### Films that contain silver: density of states near the Fermi level, mean nearest-neighbour distance and work function

Below are density of states near the Fermi level, mean nearest-neighbour distance and work function for 8 films that contain silver. Every value is a calculated result. The calculations used r2SCAN and were run in VASP.

```
crystal	crystal structure	film	DOS within 0.2 eV of the Fermi level (states/eV per atom)	mean nearest-neighbour distance (Å)	work function (eV)
Al3CuAg(11-20)	P3m1	6.3 Å	0.26	2.53	4.58
Ag2O(11-20)	CdI2 type	6.2 Å	0.70	2.23	4.96
InNiAg(11-20)	P3m1	4.4 Å	0.61	2.61	4.38
AgRu(11-20)	R-3m	9.5 Å	1.35	2.62	4.30
BaAgF6(11-20)	R-3m	7.5 Å	0.28	2.08	7.86
AlCuAg(100)	I4mm	7.8 Å	0.30	2.55	4.11
LiAg(110)	–	10 Å, Ag at the surface	0.31	2.60	3.77
Zr5HfAgAu2(100)	Fmm2	4.6 Å	1.36	2.82	3.75
```

Sorting by mean nearest-neighbour distance gives a rough picture of the density of states near the Fermi level. Crystals with a larger mean nearest-neighbour distance mostly also have a higher density of states near the Fermi level. Compare AlCuAg(100) with Ag2O(11-20). The mean nearest-neighbour distance is 2.55 Å for AlCuAg(100) and 2.23 Å for Ag2O(11-20), so it is larger for AlCuAg(100). The density of states near the Fermi level is 0.30 states/eV per atom for AlCuAg(100) and 0.70 states/eV per atom for Ag2O(11-20), which is lower for AlCuAg(100).

Compare InNiAg(11-20) with AgRu(11-20). Their mean nearest-neighbour distance values, 2.61 Å and 2.62 Å, are nearly the same. Their density of states near the Fermi level values, 0.61 states/eV per atom and 1.35 states/eV per atom, are clearly different. The density of states near the Fermi level is highest for Zr5HfAgAu2(100) (1.36 states/eV per atom) and lowest for Al3CuAg(11-20) (0.26 states/eV per atom).